# A table of elastic constant C13, mean nearest-neighbour distance and Debye temperature for crystals of three elements

Here we look at 8 crystals of three elements. Their elastic constant C13, mean nearest-neighbour distance and Debye temperature, as listed below, are results of calculations with PBE+D3(BJ), performed in CP2K.

| crystal | structure | C13 (GPa) | mean nearest-neighbour distance (Å) | elastic Debye temperature (K) |
|---|---|---|---|---|
| ZnSiN2 | R3m | 90.1 | 1.78 | 667.9 |
| ZnSiN2 | P3m1 | 84.0 | 1.78 | 662.6 |
| MgGeO3 | R-3 | 72.3 | 1.92 | 681.9 |
| MgSnO3 | R-3 | 71.8 | 2.06 | 548.4 |
| ZnHgS2 | R3m | 46.8 | 2.39 | 219.1 |
| BaHgO2 | R-3m | 39.1 | 2.18 | 155.9 |
| LiInTe2 | I-42d | 25.3 | 2.72 | 167.8 |
| BaAlGe | P-6m2 | 20.9 | 2.88 | 300.9 |

In most cases, a crystal whose elastic constant C13 is higher has a mean nearest-neighbour distance that is smaller. The tendency does not hold for every pair. Compare ZnHgS2 and BaHgO2: ZnHgS2 has the higher elastic constant C13 (46.8 GPa against 39.1 GPa), while its mean nearest-neighbour distance is larger (2.39 Å against 2.18 Å).